The table holds calculated ionisation energy and minimum direct gap of 9 films with (0001) faces. Method: PBE. Program: VASP 6.6.1.

```
crystal           crystal structure                     film  ionisation energy (eV)  minimum direct gap (eV)
Al2O3(0001)                    R-3c                   17.5 Å                     6.5                     4.78
LaCl3(0001)                       –   9 Å, Cl at the surface                     7.2                     3.67
ScIn3O6(0001)                     –  10 Å, Sc at the surface                     6.4                     1.93
In2O3(0001)                       –  10 Å, In at the surface                     6.4                     1.36
In2Rh4S9(0001)                    –   8 Å, In at the surface                     5.3                     1.07
Cu6Ag2SeO3(0001)                  –  12 Å, Se at the surface                     5.0                     0.96
Te(0001)                     P3_221                    6.0 Å                     5.6                     0.85
Sn(0001)                   P6_3/mmc          3.9 Å, H-capped                     5.0                     0.49
Rh2S3(0001)                       –   8 Å, Rh at the surface                     5.1                     0.47
```

A larger minimum direct gap mostly goes with a higher ionisation energy. Cu6Ag2SeO3(0001) and Rh2S3(0001) break the trend. The minimum direct gap is larger for Cu6Ag2SeO3(0001) (0.96 eV) than for Rh2S3(0001) (0.47 eV). The ionisation energy is lower for Cu6Ag2SeO3(0001) (5.0 eV) than for Rh2S3(0001) (5.1 eV).